### Elastic constant C44, shear modulus and volume per atom across a set of crystals that contain arsenic

We calculated the elastic constant C44, shear modulus and volume per atom of 16 crystals that contain arsenic with PBE, running the calculations in VASP 6.6.1. The table gathers the results.

```
crystal         structure  C44 (GPa)  shear modulus (GPa)  volume per atom (Å³)
B4SbAs2P            P-42m        135                  116                 14.41
TiAs             P6_3/mmc        114                   72                 17.46
LiZnAs       half-Heusler         45                   40                 17.75
TiAs            NiAs type        114                   64                 17.79
NaBeAs           P6_3/mmc         17                   33                 19.12
HfAs            rock salt         31                   60                 19.89
GaAs               P4/mmm          4                   15                 20.30
Ca3AsN              Pm-3m         48                   52                 21.71
Ge3As4              P-43m         33                   28                 24.04
GaIn2SbAs2          P-3m1         30                   19                 24.05
Al3In2As3P2           R3m         31                   35                 24.64
YAs             rock salt         38                   51                 24.73
Na3As            P6_3/mmc         10                   13                 25.40
Al2In3As4P            R3m         27                   31                 26.44
Al4Sb3As             P3m1         24                   30                 28.53
LaAs            rock salt         29                   40                 29.68
```

Sort the rows by shear modulus and the elastic constant C44 mostly climbs along with it, so a higher shear modulus usually means a higher elastic constant C44. NaBeAs and GaIn2SbAs2 run against this tendency. NaBeAs has the higher shear modulus of the two (33 GPa and 19 GPa), while its elastic constant C44 is lower (17 GPa and 30 GPa). Of all the crystals listed, B4SbAs2P has the highest elastic constant C44 and GaAs the lowest elastic constant C44, with 135 GPa and 4 GPa.

Calculations like these do not tell us whether all of these crystals can actually be made. Some of them exist only on paper.